The formation energy and density of states near the Fermi level of crystals that contain tungsten

This table lists the formation energy and density of states near the Fermi level of 13 crystals that contain tungsten. All values were calculated with vdW-DF-C09 in SIESTA.

| crystal | structure | formation energy (eV/atom) | DOS within 0.2 eV of the Fermi level (states/eV per atom) |
|---|---|---|---|
| TiWO4 | I-4m2 | −2.6738 | 0.294 |
| TaWO4 | P-6m2 | −2.3548 | 0.475 |
| VWO4 | P-6m2 | −2.2862 | 0.354 |
| WSO | Cmmm | −1.3366 | 0.403 |
| ZrWN | Cm | −1.0630 | 0.342 |
| AlWN2 | P-3m1 | −1.0099 | 0.237 |
| ZrWSe4 | P3m1 | −0.7850 | 0.337 |
| ReWSe2S2 | P3m1 | −0.5348 | 0.500 |
| TiWTe2Se2 | P-6m2 | −0.5212 | 0.467 |
| HfWTe2Se2 | P-6m2 | −0.4966 | 0.666 |
| HfWSi | Ima2 | −0.4510 | 0.520 |
| VWC2 | Pmm2 | −0.2164 | 0.723 |
| WMo | CsCl type | −0.0155 | 0.514 |

For VWC2 the density of states near the Fermi level is 0.723 states/eV per atom. No crystal in the table goes above that. For AlWN2 it is 0.237 states/eV per atom, and none goes below. Now compare density of states near the Fermi level and formation energy. Crystals with a higher density of states near the Fermi level mostly have a higher formation energy as well. This is a tendency, not a strict rule. Not every pair follows the trend. For TaWO4 the density of states near the Fermi level is 0.475 states/eV per atom and the formation energy is −2.3548 eV/atom. For ZrWSe4 they are 0.337 states/eV per atom and −0.7850 eV/atom. So TaWO4 has the higher density of states near the Fermi level, but its formation energy is lower. Look at one pair: TaWO4 and TiWTe2Se2. The density of states near the Fermi level hardly differs (0.475 states/eV per atom, 0.467 states/eV per atom). The formation energy differs a good deal (−2.3548 eV/atom, −0.5212 eV/atom).